The following table contains 20 films with (110) faces. For each, the surface energy, mean nearest-neighbour distance, ionisation energy and electron affinity were computed with r2SCAN+rVV10 in the unnamed code.

```json
[
  {"crystal": "HfNiGe(110)", "crystal structure": "half-Heusler", "film": "12.3 Å", "surface energy (J/m²)": 2.6, "mean nearest-neighbour distance (Å)": 2.46, "ionisation energy (eV)": 4.2, "electron affinity (eV)": 4.088},
  {"crystal": "Mn2As2O7(110)", "crystal structure": "C2/m", "film": "5.2 Å", "surface energy (J/m²)": 0.8, "mean nearest-neighbour distance (Å)": 1.75, "ionisation energy (eV)": 6.3, "electron affinity (eV)": 4.293},
  {"crystal": "Si2N2O(110)", "crystal structure": "Cmc2_1", "film": "9.4 Å", "surface energy (J/m²)": 2.2, "mean nearest-neighbour distance (Å)": 1.65, "ionisation energy (eV)": 6.9, "electron affinity (eV)": 2.705},
  {"crystal": "Cu4SeO(110)", "crystal structure": "P-43m", "film": "13.2 Å", "surface energy (J/m²)": 0.4, "mean nearest-neighbour distance (Å)": 1.96, "ionisation energy (eV)": 5.3, "electron affinity (eV)": 4.756},
  {"crystal": "LaNiBi(110)", "crystal structure": "half-Heusler", "film": "7.0 Å", "surface energy (J/m²)": 1.2, "mean nearest-neighbour distance (Å)": 2.72, "ionisation energy (eV)": 3.6, "electron affinity (eV)": 3.522},
  {"crystal": "GaP(110)", "crystal structure": "zinc blende", "film": "3.9 Å", "surface energy (J/m²)": 0.8, "mean nearest-neighbour distance (Å)": 2.28, "ionisation energy (eV)": 5.8, "electron affinity (eV)": 3.699},
  {"crystal": "Pb7SeS6(110)", "crystal structure": "C2/m", "film": "8.3 Å", "surface energy (J/m²)": 0.5, "mean nearest-neighbour distance (Å)": 2.71, "ionisation energy (eV)": 4.9, "electron affinity (eV)": 3.513},
  {"crystal": "InAgS2(110)", "crystal structure": "Pna2_1", "film": "10.6 Å", "surface energy (J/m²)": 0.7, "mean nearest-neighbour distance (Å)": 2.42, "ionisation energy (eV)": 6.1, "electron affinity (eV)": 4.918},
  {"crystal": "Cs2SiF6(110)", "crystal structure": "Fm-3m", "film": "9.4 Å", "surface energy (J/m²)": 0.3, "mean nearest-neighbour distance (Å)": 2.00, "ionisation energy (eV)": 8.3, "electron affinity (eV)": 0.860},
  {"crystal": "TiO2(110)", "crystal structure": "rutile", "film": "12.9 Å", "surface energy (J/m²)": 0.8, "mean nearest-neighbour distance (Å)": 1.86, "ionisation energy (eV)": 7.7, "electron affinity (eV)": 5.247},
  {"crystal": "ScN(110)", "crystal structure": "zinc blende", "film": "5.1 Å", "surface energy (J/m²)": 1.9, "mean nearest-neighbour distance (Å)": 2.03, "ionisation energy (eV)": 3.6, "electron affinity (eV)": 2.197},
  {"crystal": "NiAsO4(110)", "crystal structure": "I4_1md", "film": "13.2 Å", "surface energy (J/m²)": 1.1, "mean nearest-neighbour distance (Å)": 1.80, "ionisation energy (eV)": 7.5, "electron affinity (eV)": 7.392},
  {"crystal": "ScInN2(110)", "crystal structure": "P4/mmm", "film": "6.8 Å", "surface energy (J/m²)": 1.3, "mean nearest-neighbour distance (Å)": 2.24, "ionisation energy (eV)": 3.9, "electron affinity (eV)": 3.728},
  {"crystal": "TiNiGe(110)", "crystal structure": "half-Heusler", "film": "9.9 Å", "surface energy (J/m²)": 2.6, "mean nearest-neighbour distance (Å)": 2.37, "ionisation energy (eV)": 4.4, "electron affinity (eV)": 4.231},
  {"crystal": "AlN(110)", "crystal structure": "zinc blende", "film": "13.9 Å", "surface energy (J/m²)": 2.7, "mean nearest-neighbour distance (Å)": 1.86, "ionisation energy (eV)": 5.8, "electron affinity (eV)": 2.634},
  {"crystal": "YPO4(110)", "crystal structure": "I4_1/amd", "film": "12.2 Å", "surface energy (J/m²)": 1.2, "mean nearest-neighbour distance (Å)": 1.67, "ionisation energy (eV)": 7.7, "electron affinity (eV)": 2.225},
  {"crystal": "HfO2(110)", "crystal structure": "P4_2/mnm", "film": "13.8 Å", "surface energy (J/m²)": 1.4, "mean nearest-neighbour distance (Å)": 2.01, "ionisation energy (eV)": 7.7, "electron affinity (eV)": 3.451},
  {"crystal": "AlWO4(110)", "crystal structure": "C2/m", "film": "9.7 Å", "surface energy (J/m²)": 1.9, "mean nearest-neighbour distance (Å)": 1.85, "ionisation energy (eV)": 5.6, "electron affinity (eV)": 4.267},
  {"crystal": "HgZnTe2(110)", "crystal structure": "I-42d", "film": "13.4 Å", "surface energy (J/m²)": 0.3, "mean nearest-neighbour distance (Å)": 2.65, "ionisation energy (eV)": 5.2, "electron affinity (eV)": 4.005},
  {"crystal": "PbSe(110)", "crystal structure": "rock salt", "film": "8.8 Å", "surface energy (J/m²)": 0.4, "mean nearest-neighbour distance (Å)": 2.85, "ionisation energy (eV)": 4.8, "electron affinity (eV)": 3.426}
]
```

Crystals with a higher ionisation energy tend to have a smaller mean nearest-neighbour distance, although the relation is not strict. Not every pair follows the trend, however. Cs2SiF6(110) has a higher ionisation energy than Mn2As2O7(110), with 8.3 eV compared with 6.3 eV, but its mean nearest-neighbour distance of 2.00 Å is larger than the 1.75 Å of Mn2As2O7(110). With an ionisation energy of 5.3 eV, Cu4SeO(110) is close to HgZnTe2(110) (5.2 eV). Their mean nearest-neighbour distances, however, are clearly different: 1.96 Å for Cu4SeO(110) and 2.65 Å for HgZnTe2(110). No crystal in the table exceeds the mean nearest-neighbour distance of PbSe(110), which is 2.85 Å, and none falls below that of Si2N2O(110), which is 1.65 Å.